### Calculated change in volume per atom and maximum gap near the Fermi level of point defects in crystals that contain carbon

The table below lists the change in volume per atom and maximum gap near the Fermi level of 13 point defects in crystals that contain carbon. All values were calculated with PBEsol in VASP.

| crystal | crystal structure | defect | change in volume (%) | max. gap near the Fermi level (eV) |
|---|---|---|---|---|
| SnC | zinc blende | Ge-doped, cell of 32 atoms | 3.9 | 0.26 |
| C | I4_1/amd | O-doped, −1% biaxial strain in the (001) plane, cell of 32 atoms | 1.1 | 1.40 |
| ScAlCO | R-3m | P-doped, cell of 32 atoms | 2.9 | 0.30 |
| ZrSiC2 | R3m | Al-doped, cell of 28 atoms | 1.0 | 0.99 |
| Na2PdC2 | P-3m1 | Ag-doped, cell of 30 atoms | 0.2 | 0.62 |
| Si4SnC5 | I-4 | N-doped, cell of 40 atoms | -0.5 | 1.55 |
| Cs2PtC2 | P-3m1 | Pd-doped, cell of 30 atoms | 0.1 | 1.21 |
| Si7SnC8 | R3m | 4.17% N | -0.6 | 1.00 |
| Ga2CS | R3m | Ge-doped, cell of 28 atoms | -0.5 | 0.81 |
| HfSiC2 | R3m | Ga-doped, cell of 48 atoms | 0.5 | 0.70 |
| Mg3TeC | Pm-3m | Bi-doped, cell of 40 atoms | 0.2 | 0.60 |
| Si3GeC4 | P3m1 | As-doped, cell of 32 atoms | 4.7 | 0.25 |
| ZnGeCS | I2_12_12_1 | Se-doped, cell of 32 atoms | 1.0 | 0.41 |

Of all the crystals listed, As-doped Si3GeC4 has the largest change in volume per atom, at 4.7 %. The smallest value belongs to Si7SnC8 with 4.17% N, at -0.6 %. Crystals with a larger change in volume per atom mostly have a smaller maximum gap near the Fermi level, though this is a tendency and not a strict rule. Compare O-doped C with Ag-doped Na2PdC2. Although O-doped C has the larger change in volume per atom (1.1 % versus 0.2 %), its maximum gap near the Fermi level of 1.40 eV is larger than the 0.62 eV of Ag-doped Na2PdC2.